**Calculated effective hole mass, minimum direct gap and effective electron mass for crystals that contain antimony**

The table lists the effective hole mass, minimum direct gap and effective electron mass of 12 crystals that contain antimony, calculated with LAK in VASP. Before these calculations, the structures were relaxed with r2SCAN.

| crystal | hole mass (mₑ) | minimum direct gap (eV) | electron mass (mₑ) |
|---|---|---|---|
| AlGaSb4N6 (Cm) | 1.8 | 1.6 | 1.01 |
| SnSbPS6 (R3) | 0.6 | 1.0 | 0.40 |
| K2AgSbBr6 (Fm-3m) | 0.3 | 2.4 | 0.29 |
| Li2AgSbBr6 (Fm-3m) | 0.3 | 2.4 | 0.29 |
| GaAlSb2 (Cm) | 0.2 | 0.9 | 0.13 |
| Nb2VSbO10 (Pm) | 2.2 | 1.5 | 1.32 |
| Rb2AgSbBr6 (Fm-3m) | 0.3 | 2.4 | 0.29 |
| AlGaSbAs (Cm) | 0.2 | 0.5 | 0.10 |
| AlGa4Sb5 (R3m) | 0.1 | 0.7 | 0.05 |
| AlGaIn2Sb2As2 (Cm) | 0.1 | 0.6 | 0.06 |
| Al3InSb2P2 (R3m) | 0.3 | 1.2 | 0.20 |
| Al3In2Sb2As3 (R3m) | 0.2 | 0.3 | 0.10 |

In general, the minimum direct gap increases with the effective electron mass, though not in every case. The trend does not always hold. Nb2VSbO10 has a larger effective electron mass than K2AgSbBr6 (1.32 mₑ against 0.29 mₑ), yet its minimum direct gap is smaller: 1.5 eV compared with 2.4 eV. The 3 crystals that contain bromine have a mean minimum direct gap of 2.4 eV, the others one of 0.9 eV.